# Calculated change in volume per atom and distance to the site's neighbours of germanium-doped crystals

The table below lists the change in volume per atom and distance to the site's neighbours of 9 germanium-doped crystals, all calculated with PBEsol in VASP.

| crystal | crystal structure | defect | change in volume (%) | mean distance to neighbours (Å) |
|---|---|---|---|---|
| InN | zinc blende | Ge-doped, cell of 32 atoms | -1.6 | 1.91 |
| Al2GaP3 | Imm2 | Ge-doped, −2% biaxial strain in the (100) plane, cell of 30 atoms | 0.6 | 2.36 |
| ZrTiCN | R3m | Ge-doped, cell of 32 atoms | 3.6 | 2.42 |
| Ga3AlAs4 | Pmm2 | Ge-doped, cell of 32 atoms | 1.0 | 2.51 |
| CoSi | P2_13 | Ge-doped, cell of 32 atoms | 0.8 | 2.55 |
| YIn3N4 | Pm-3m | Ge-doped, cell of 32 atoms | 5.0 | 2.58 |
| ZrTiPt2Si2 | Pmn2_1 | Ge-doped, cell of 24 atoms | 0.7 | 2.64 |
| NbSi2 | P6_422 | Ge-doped, cell of 27 atoms | 0.6 | 2.86 |
| Au2Bi | cubic Laves | Ge-doped, cell of 24 atoms | -1.1 | 3.28 |

The largest change in volume per atom in the table belongs to Ge-doped YIn3N4 (5.0 %), the smallest to Ge-doped InN (-1.6 %). For these crystals, the distance to the site's neighbours and the change in volume per atom appear to be unrelated. The 3 crystals that contain nitrogen have a mean change in volume per atom of 2.3 %, compared with 0.4 % for the rest.